Calculations with PBE in Quantum ESPRESSO 7.5 give the formation energy, density and volume per atom of the 14 crystals of space group P2/m listed in the table below. One column stands apart: the mean atomic mass is fixed by the formula and is not a result of the calculations.

```
crystal,mean atomic mass (u),formation energy (eV/atom),density (g/cm³),volume per atom (Å³)
ScAlCu2O4,32.88,-2.16,4.694,11.6
ScGaCu2O4,38.22,-1.80,5.189,12.2
TiNbN2,42.20,-1.38,6.873,10.2
ScInCu2O4,43.86,-1.73,5.345,13.6
TiMo3N4,48.97,-0.73,8.157,10.0
TiRuW2O8,53.72,-1.96,8.029,11.1
Al2CuAg,56.34,-0.05,6.095,15.4
Ta3VO8,60.15,-2.59,8.530,11.7
Al2RhRu,64.49,-0.90,7.929,13.5
Ru5Si2Ge,79.27,-0.33,9.798,13.4
TiMo5,87.94,-0.09,9.268,15.8
TiMo7,89.94,-0.07,9.482,15.8
AlAg5,94.39,-0.04,8.986,17.4
Ta5W3,182.03,-0.08,17.408,17.4
```

The formation energy spans a range from -2.59 eV/atom for Ta3VO8 up to -0.04 eV/atom for AlAg5. Crystals with a larger volume per atom tend to have a higher formation energy as well, though the rule is not without exceptions. The tendency does not hold for ScGaCu2O4 and TiMo3N4. Here the crystal with the larger volume per atom, ScGaCu2O4 (12.2 Å³ against 10.0 Å³), has the lower formation energy: -1.80 eV/atom against -0.73 eV/atom. The 5 crystals that contain oxygen have a mean formation energy of -2.05 eV/atom, the others one of -0.41 eV/atom.

The densities here are likely slightly too low, since PBE usually gives volumes slightly larger than measured. It should be kept in mind that such calculations say nothing about whether each of these crystals can actually be made. Some of them exist only on paper.